The elastic constant C12, effective hole mass, Poisson's ratio and maximum zone-centre phonon frequency without LO shift of 9 crystals that contain lutetium appear in the table that follows. They come from calculations with PBEsol, carried out in VASP 6.6.1.

| crystal | C12 (GPa) | hole mass (mₑ) | Poisson's ratio | max. phonon at Γ, no LO shift (cm⁻¹) |
|---|---|---|---|---|
| LaLuO3 (P-3m1) | 158.21 | 5.79 | 0.38 | 544.1 |
| La2LuScO6 (P-6m2) | 121.40 | 2.25 | 0.31 | 645.3 |
| LuSc3N4 (P-43m) | 129.82 | 1.62 | 0.37 | 602.1 |
| KLuS2 (R-3m) | 25.31 | 0.48 | 0.23 | 280.6 |
| Lu2ZnS4 (spinel) | 60.95 | 0.42 | 0.32 | 352.0 |
| Lu2ScInN4 (I-4m2) | 96.19 | 0.34 | 0.22 | 499.4 |
| LuAgS2 (R-3m) | 61.30 | 0.31 | 0.40 | 280.8 |
| RbLuTe2 (R-3m) | 15.53 | 0.28 | 0.25 | 145.1 |
| LuZnAgP2 (P3m1) | 65.11 | 0.16 | 0.30 | 306.9 |

As a general tendency, where the maximum zone-centre phonon frequency without LO shift is higher, the effective hole mass is larger too. Compare Lu2ScInN4 with KLuS2: Lu2ScInN4 has the higher maximum zone-centre phonon frequency without LO shift, 499.4 cm⁻¹ as against 280.6 cm⁻¹, and yet its effective hole mass (0.34 mₑ) is smaller than that of KLuS2 (0.48 mₑ).